The table lists the change in volume per atom, maximum atomic spin moment and density of states near the Fermi level of 9 point defects in crystals that contain cobalt, calculated with PBE in VASP.

| crystal | crystal structure | defect | change in volume (%) | max. spin moment of an atom (μB) | DOS within 0.4 eV of the Fermi level (states/eV per atom) |
|---|---|---|---|---|---|
| FeCo | CsCl type | 25% Ru | 4.9 | 2.841 | 0.760 |
| Fe3Co2Ni | P4/mmm | Cu-doped, cell of 24 atoms | 0.3 | 2.793 | 0.938 |
| CoNiCu | P3m1 | 25% Fe | 0.8 | 2.722 | 1.002 |
| Co8Ni3Ir3 | P3m1 | 12.5% Fe | 0.6 | 2.579 | 1.233 |
| TiNbCo4 | F-43m | Cr-doped, cell of 24 atoms | -1.2 | 2.514 | 1.511 |
| Co2B | I4/mcm | 25% C | -0.7 | 1.033 | 1.026 |
| ScTiCo4 | F-43m | Ta-doped, cell of 24 atoms | 0.1 | 0.832 | 1.316 |
| TaCo2 | cubic Laves | 12.5% Mo | -0.6 | 0.367 | 1.492 |
| ScCoSn | Fmmm | 12.5% Ni | 0.1 | 0.129 | 0.968 |

Crystals with a higher density of states near the Fermi level mostly have a smaller change in volume per atom. Compare Co8Ni3Ir3 with 12.5% Fe with ScCoSn with 12.5% Ni: the density of states near the Fermi level is 1.233 states/eV per atom against 0.968 states/eV per atom, while the change in volume per atom is 0.6 % against 0.1 %, so Co8Ni3Ir3 with 12.5% Fe has the larger change in volume per atom despite the higher density of states near the Fermi level.